# Longitudinal speed of sound and Debye temperature of crystals that contain magnesium

Below are 13 crystals that contain magnesium with their longitudinal speed of sound and Debye temperature, all computed at the PBE level using SIESTA.

| crystal | structure | longitudinal speed of sound (km/s) | elastic Debye temperature (K) |
|---|---|---|---|
| MgZnO2 | P-6m2 | 6.90 | 503 |
| Mg4SiGe | P4/mmm | 6.72 | 493 |
| Mg3P2 | P-3m1 | 6.60 | 436 |
| Mg3Al | Cu3Au type | 6.34 | 424 |
| NaLiMgC2O6 | R3 | 6.16 | 546 |
| Mg4GeSn | P4/mmm | 5.17 | 351 |
| Mg3Sn | Cu3Au type | 4.77 | 315 |
| Mg3As2 | P-3m1 | 4.56 | 258 |
| Mg3In | Cu3Au type | 4.53 | 290 |
| LuMgZn2 | Heusler | 4.44 | 321 |
| Mg3Sb2 | P-3m1 | 4.05 | 229 |
| LaMg | CsCl type | 3.96 | 242 |
| MgAu | CsCl type | 3.59 | 237 |

Of all entries, NaLiMgC2O6 has the highest Debye temperature, at 546 K, and Mg3Sb2 the lowest, at 229 K. As the Debye temperature rises, the longitudinal speed of sound mostly rises too, though not in every case.

Despite a Debye temperature of 546 K, higher than the 493 K of Mg4SiGe, NaLiMgC2O6 has a longitudinal speed of sound of 6.16 km/s, which is lower than the 6.72 km/s of Mg4SiGe. In the series Mg3P2 436 K, Mg3As2 258 K, Mg3Sb2 229 K, each step down the group brings a drop in Debye temperature.